**Results for crystals that contain phosphorus: Debye temperature and maximum zone-centre phonon frequency without LO shift**

The table lists Debye temperature and maximum zone-centre phonon frequency without LO shift for 12 crystals that contain phosphorus. All values were calculated with r2SCAN in the unnamed code.

| crystal | elastic Debye temperature (K) | max. phonon at Γ, no LO shift (cm⁻¹) |
|---|---|---|
| Mn2FeP6C6 (P-31m) | 430 | 1414 |
| In2PN (P-4m2) | 322 | 441 |
| TaWMoP3 (P3m1) | 494 | 428 |
| Al4SbAsP2 (Pm) | 424 | 421 |
| TiTaMoP3 (P3m1) | 511 | 401 |
| NbP (I4_1md) | 554 | 389 |
| GaIn2As2P (P3m1) | 288 | 356 |
| Ga6Sb3As2P (P3m1) | 305 | 349 |
| In4SbAsP2 (Cm) | 254 | 307 |
| In3SbP2 (I-4m2) | 258 | 304 |
| La5As4P (Immm) | 296 | 237 |
| ThP (CsCl type) | 240 | 186 |

The maximum zone-centre phonon frequency without LO shift ranges from 186 cm⁻¹ for ThP to 1414 cm⁻¹ for Mn2FeP6C6. Crystals with a higher Debye temperature mostly have a higher maximum zone-centre phonon frequency without LO shift as well. Compare NbP with In2PN. The Debye temperature is 554 K for NbP and 322 K for In2PN. The maximum zone-centre phonon frequency without LO shift is 389 cm⁻¹ for NbP and 441 cm⁻¹ for In2PN, so NbP has the lower maximum zone-centre phonon frequency without LO shift despite its higher Debye temperature. Compare Mn2FeP6C6 (Debye temperature 430 K, maximum zone-centre phonon frequency without LO shift 1414 cm⁻¹) with Al4SbAsP2 (Debye temperature 424 K, maximum zone-centre phonon frequency without LO shift 421 cm⁻¹). The Debye temperatures are close, the maximum zone-centre phonon frequencies without LO shift clearly differ.